**Surface energy, minimum direct gap, ionisation energy and mean nearest-neighbour distance computed for films that contain copper**

Listed below are 6 films that contain copper together with their surface energy, minimum direct gap, ionisation energy and mean nearest-neighbour distance. All values were obtained from WC calculations performed in SIESTA 5.4.2.

```
crystal,crystal structure,film,surface energy (J/m²),minimum direct gap (eV),ionisation energy (eV),mean nearest-neighbour distance (Å)
LiCuO2(100),C2/m,5.0 Å,0.439,0.4,6.1,1.9032
ZnCu2GeSe2S2(010),Pmn2_1,13.2 Å,0.247,0.7,5.1,2.2950
CuInS2(110),I-42d,5.9 Å,0.553,1.0,5.3,2.2995
GaCuSe2(110),I-42d,5.9 Å,0.430,0.9,5.3,2.3931
TlCuSe2(110),I-42d,8.3 Å,0.374,0.2,5.1,2.4505
SrCuSb(11-20),P6_3/mmc,8.9 Å,1.005,1.0,3.5,2.7546
```

The minimum direct gap and the surface energy broadly increase together: where the minimum direct gap is larger, the surface energy is usually higher. The tendency does not hold for ZnCu2GeSe2S2(010) and LiCuO2(100). Although the minimum direct gap of ZnCu2GeSe2S2(010) is larger (0.7 eV compared with 0.4 eV), its surface energy, 0.247 J/m², is lower than that of LiCuO2(100), 0.439 J/m².